Calculated volume per atom and density of crystals that contain potassium

The table below lists the volume per atom and density of 9 crystals that contain potassium. All values were calculated with PET-OMat-S in UPET.

\begin{tabular}{lrrr}
\hline
crystal & structure & volume per atom (Å³) & density (g/cm³) \\
\hline
K2SnI6 & P4/mnc & 44.48 & 3.975 \\
K3Sb & P6\_3/mmc & 44.21 & 2.244 \\
K3GaTe3 & P2\_1/c & 40.59 & 3.330 \\
KGaTe2 & I-42d & 38.14 & 3.962 \\
RbKSeBr6 & I-4m2 & 35.07 & 3.593 \\
RbK3Na4Se4 & P-43m & 34.04 & 2.482 \\
K2GaAgF6 & Fm-3m & 16.34 & 3.759 \\
K2NaRhF6 & Fm-3m & 15.33 & 3.445 \\
KNbO3 & P4mm & 13.73 & 4.355 \\
\hline
\end{tabular}

Of all entries, KNbO3 has the highest density (4.355 g/cm³) and K3Sb has the lowest density (2.244 g/cm³). If you sort the entries by volume per atom, the density does not follow any clear pattern.

A useful relation: density equals mean atomic mass over volume per atom. Taking the mass in u and the volume in Å³, the factor 1.6605 converts the result to g/cm³. The volume per atom barely separates K2SnI6 from K3Sb, 44.48 Å³ against 44.21 Å³, while the density does: 3.975 g/cm³ for K2SnI6 and 2.244 g/cm³ for K3Sb. These results do not show that every listed crystal can be made. Several may exist only on paper.